Fluorine vacancies: computed maximum shift of a host atom and outward shift of the neighbours

For 9 fluorine vacancies, maximum shift of a host atom and outward shift of the neighbours were calculated with r2SCAN in the unnamed code. The table sums up what came out.

| crystal | crystal structure | defect | max. shift of a host atom (Å) | mean outward shift of neighbours (Å) |
|---|---|---|---|---|
| RbAgF3 | cubic perovskite | F vacancy, cell of 34 atoms | 0.294 | −0.179 |
| Rb3KH2F2 | I4/mmm | F vacancy, cell of 31 atoms | 0.204 | 0.130 |
| RbAsF6 | R-3 | F vacancy, cell of 23 atoms | 0.193 | −0.042 |
| LiF | rock salt | F vacancy, cell of 53 atoms | 0.036 | 0.036 |
| CdPtF6 | R-3 | F vacancy, cell of 31 atoms | 0.369 | −0.158 |
| CrF3 | R-3c | F vacancy, cell of 31 atoms | 0.068 | −0.007 |
| MgF2 | rutile | F vacancy, cell of 23 atoms | 0.016 | −0.003 |
| ZnF2 | Pbcn | F vacancy, cell of 23 atoms | 0.224 | −0.077 |
| MgZn3F8 | Immm | F vacancy (site 2 of 3), cell of 35 atoms | 0.090 | −0.074 |

In most cases a larger maximum shift of a host atom goes along with a smaller outward shift of the neighbours. Compare the F vacancy in Rb3KH2F2 with the F vacancy in CrF3: the F vacancy in Rb3KH2F2 has the larger maximum shift of a host atom, 0.204 Å against 0.068 Å, and still its outward shift of the neighbours is larger, 0.130 Å against −0.007 Å. For maximum shift of a host atom, the range runs from 0.016 Å for the F vacancy in MgF2 up to 0.369 Å for the F vacancy in CdPtF6.